Calculated values of mean nearest-neighbour distance, density of states near the Fermi level, net spin moment per atom and work function for films with (110) faces

We calculated the mean nearest-neighbour distance, density of states near the Fermi level, net spin moment per atom and work function of 7 films with (110) faces with PBEsol, running VASP 6.6.1, and the values are set out in the table below.

```
crystal,crystal structure,film,mean nearest-neighbour distance (Å),DOS within 0.2 eV of the Fermi level (states/eV per atom),net moment per atom (μB),work function (eV)
MgFeCuMo(110),P4mm,3.7 Å,2.48,0.66,0.66,4.154
Co(110),fcc,7.3 Å,2.35,1.08,1.68,4.487
InCo(110),CsCl type,17.4 Å,2.63,0.82,0.05,4.654
Mn2Fe3Rh5(110),–,"10 Å, Mn at the surface",2.53,1.02,2.18,4.693
Al2FeIr(110),Heusler,4.1 Å,2.57,0.98,0.58,4.712
Fe3Co2Ni5(110),–,"9 Å, Co at the surface",2.41,1.01,1.48,4.713
Fe2CoNi(110),Pmmm,8.1 Å,2.43,1.09,1.88,5.037
```

Of all the crystals listed, Mn2Fe3Rh5(110) had the largest net spin moment per atom and InCo(110) the smallest. As a tendency, the density of states near the Fermi level increased along with the net spin moment per atom across the table. This did not hold for MgFeCuMo(110) and InCo(110). The net spin moment per atom of MgFeCuMo(110) was larger (0.66 μB against 0.05 μB), while its density of states near the Fermi level was lower (0.66 states/eV per atom against 0.82 states/eV per atom).